### Entropy at 298 K, minimum optical phonon frequency and shear modulus computed for a set of crystals that contain oxygen

The entropy at 298 K, minimum optical phonon frequency and shear modulus given here for 9 crystals that contain oxygen are results of PBEsol calculations run in Quantum ESPRESSO.

| crystal | entropy at 298 K (J/(K·mol of atoms)) | min. optical phonon at Γ (cm⁻¹) | shear modulus (GPa) |
|---|---|---|---|
| La2O3 (R-3c) | 26 | 113.66 | 41.7 |
| KNbO2 (P6_3/mmc) | 19 | 72.19 | 97.7 |
| VGaO4 (Cmcm) | 17 | 148.10 | 58.4 |
| Al2O3 (R-3c) | 10 | 298.95 | 152.5 |
| CO2 (P4_32_12) | 8 | 157.57 | 139.1 |
| VInO4 (Cmcm) | 20 | 101.89 | 42.0 |
| GeSnO4 (I4_1md) | 17 | 118.15 | 94.4 |
| InHO2 (Pmn2_1) | 15 | 101.10 | 66.8 |
| La2O3 (R-3) | 26 | 97.64 | 45.7 |

In general, the entropy at 298 K is lower where the shear modulus is higher. KNbO2 and InHO2 are one exception to this tendency: KNbO2 has the higher shear modulus (97.7 GPa against 66.8 GPa), yet its entropy at 298 K is higher (19 J/(K·mol of atoms) against 15 J/(K·mol of atoms)). The highest shear modulus in the table belongs to Al2O3, at 152.5 GPa, and the lowest to La2O3 (R-3c), at 41.7 GPa.